The following table summarises the band gap, electron affinity and mean nearest-neighbour distance of 11 films with (001) faces, each calculated with PBEsol as implemented in the unnamed code.

```
crystal	crystal structure	film	band gap (eV)	electron affinity (eV)	mean nearest-neighbour distance (Å)
Zn2Sn2SO5(001)	–	12 Å, S at the surface	0.26	5.7	2.0021
RuWO4(001)	P-42_1m	11.3 Å	0.16	5.1	1.8809
CaC2(001)	I4/mmm	15.8 Å	1.31	4.8	1.6810
ZrS2(001)	P2_1/c	9.3 Å	1.02	4.4	2.4501
TaGaO4(001)	P2/c	12.4 Å	2.96	4.0	1.9045
WPbO4(001)	I4_1/a	9.0 Å	3.05	3.9	1.9126
PbTe(001)	–	10 Å, Pb at the surface	0.76	3.8	3.1318
ThGeO4(001)	I4_1/a	14.3 Å	3.76	3.0	1.8703
HfTiO4(001)	P-42_1m	18.5 Å	2.44	2.7	1.9104
BaO(001)	rock salt	5.5 Å	1.97	1.0	2.4402
KF(001)	rock salt	10.6 Å	5.35	0.7	2.6214
```

Of all entries, KF(001) shows the largest band gap, at 5.35 eV, while RuWO4(001) shows the smallest band gap, at 0.16 eV. Looking down the table, one sees that the band gap mostly runs opposite to the electron affinity: crystals with a larger electron affinity usually have a smaller band gap. WPbO4(001) is an exception to this trend: its electron affinity is larger than that of BaO(001) (3.9 eV against 1.0 eV), yet its band gap is larger (3.05 eV against 1.97 eV). CaC2(001) and PbTe(001) are likewise an exception, since CaC2(001) has the larger electron affinity, 4.8 eV compared with 3.8 eV, but a band gap that is larger: 1.31 eV compared with 0.76 eV.